## Calculated values for indium-doped crystals, change in volume per atom and distance to the site's neighbours

For 14 indium-doped crystals we calculated the change in volume per atom and distance to the site's neighbours with r2SCAN, using the unnamed code. The results are collected in the table below.

```
crystal    crystal structure                      defect  change in volume (%)  mean distance to neighbours (Å)
Si3GeO8                 P2/m  In-doped, cell of 48 atoms                   3.8                            2.049
ZnAg2SiO4                 Pc  In-doped, cell of 32 atoms                   2.8                            2.059
WSi2                  P6_222  In-doped, cell of 27 atoms                   2.6                            2.710
BaLa2PdO5             P4/mbm  In-doped, cell of 36 atoms                   2.1                            2.047
BaTiO3                  Amm2  In-doped, cell of 40 atoms                   2.0                            2.156
ZnCdO2                  P3m1  In-doped, cell of 36 atoms                   2.0                            2.098
SiGe                      P1  In-doped, cell of 48 atoms                   1.2                            2.552
Al2Ru                   Fddd  In-doped, cell of 48 atoms                   1.1                            2.719
V2Mn2O7                 C2/m  In-doped, cell of 33 atoms                   1.0                            2.170
CdHgTeSe                P3m1  In-doped, cell of 36 atoms                   0.8                            2.759
SiGe7                   P3m1  In-doped, cell of 72 atoms                   0.7                            2.549
Li7Sn2                  Cmmm  In-doped, cell of 36 atoms                   0.5                            3.044
CaCu2O3                 Pmmn  In-doped, cell of 48 atoms                  −0.8                            2.215
CaPd5Se               P4/mmm  In-doped, cell of 28 atoms                  −1.0                            2.852
```

Of the crystals listed, In-doped Si3GeO8 has the largest change in volume per atom (3.8 %) and In-doped CaPd5Se has the smallest change in volume per atom (−1.0 %). Sorting by distance to the site's neighbours and by change in volume per atom gives broadly opposite orders, since crystals with a larger distance to the site's neighbours tend to have a smaller change in volume per atom. A counterexample: In-doped WSi2 (distance to the site's neighbours 2.710 Å, change in volume per atom 2.6 %) and In-doped V2Mn2O7 (distance to the site's neighbours 2.170 Å, change in volume per atom 1.0 %). The distance to the site's neighbours of In-doped WSi2 is larger, yet its change in volume per atom is larger. The 5 crystals that contain silicon have a mean change in volume per atom of 2.2 %. The others average 0.9 %.